For 7 crystals of two elements, the elastic constant C13, shear modulus, Debye temperature and density given below were obtained from PBEsol calculations carried out in the unnamed code.

```
crystal,structure,C13 (GPa),shear modulus (GPa),elastic Debye temperature (K),density (g/cm³)
Ta2C,P-31m,181.2,152,439.03,15.231
W3Ge4,I4/mmm,127.0,152,449.87,13.353
Pt2Sn3,P6_3/mmc,80.6,33,203.57,11.607
Zn3Pt,P-6m2,100.0,45,274.08,11.386
Th5Sn3,P6_3/mcm,35.2,37,199.83,10.517
Ta6Al7,R-3m,93.4,99,409.13,10.244
SiSn,NiAs type,61.7,25,254.02,5.557
```

Debye temperature and elastic constant C13 are positively correlated in this set: crystals whose Debye temperature is higher mostly have a higher elastic constant C13. This does not apply to every pair. W3Ge4 has a higher Debye temperature than Ta2C (449.87 K and 439.03 K) and nevertheless a lower elastic constant C13 (127.0 GPa and 181.2 GPa). Separating the 3 crystals that contain tin from the others gives mean elastic constants C13 of 59.2 GPa and 125.4 GPa, respectively.